This table holds the effective electron mass and minimum direct gap that I calculated for 18 crystals of three elements. The calculations were done with LDA in SIESTA 5.4.2. The geometries had been relaxed with PBEsol before I ran these calculations. The column with the mean atomic mass comes from the formulas, not from the calculations.

| crystal | electron mass (mₑ) | minimum direct gap (eV) | mean atomic mass (u) |
|---|---|---|---|
| TiCO4 (P6_3mc) | 2.683 | 3.5 | 20.6 |
| SrCO3 (Pnma) | 0.999 | 4.3 | 29.5 |
| TaGaO4 (P2/c) | 0.913 | 3.4 | 52.4 |
| ZrHf3O8 (Amm2) | 0.816 | 4.3 | 62.9 |
| HfSi2C3 (P3m1) | 0.688 | 1.0 | 45.1 |
| GaBO3 (R-3c) | 0.613 | 4.1 | 25.7 |
| Si5CN8 (I-4) | 0.549 | 2.5 | 18.9 |
| LiH2N (I-4) | 0.544 | 3.3 | 5.7 |
| ScGaO3 (R32) | 0.453 | 3.9 | 32.5 |
| GaSbSe3 (Cc) | 0.382 | 0.8 | 85.7 |
| HfSnO3 (P4mm) | 0.329 | 2.0 | 69.0 |
| CsNa3O2 (C2/m) | 0.324 | 1.3 | 39.0 |
| SiGe5N8 (Pm) | 0.323 | 2.6 | 35.9 |
| Al2CdS4 (I-4) | 0.257 | 2.9 | 42.1 |
| NaTlO2 (R-3m) | 0.215 | 0.7 | 64.8 |
| AlIn3O6 (R3) | 0.202 | 1.8 | 46.7 |
| Ga3InO6 (R3) | 0.201 | 2.2 | 42.0 |
| Ga5SbP4 (I-4m2) | 0.141 | 0.7 | 59.4 |

In most cases I see a larger minimum direct gap go along with a larger effective electron mass. An exception is HfSi2C3: its effective electron mass (0.688 mₑ) is larger than that of Al2CdS4 (0.257 mₑ), yet its minimum direct gap (1.0 eV) is smaller than that of Al2CdS4 (2.9 eV). For the 4 crystals that contain carbon, the effective electron mass averages 1.230 mₑ. For all other crystals in the table it averages 0.408 mₑ. The largest effective electron mass in the table belongs to TiCO4 (2.683 mₑ), the smallest to Ga5SbP4 (0.141 mₑ).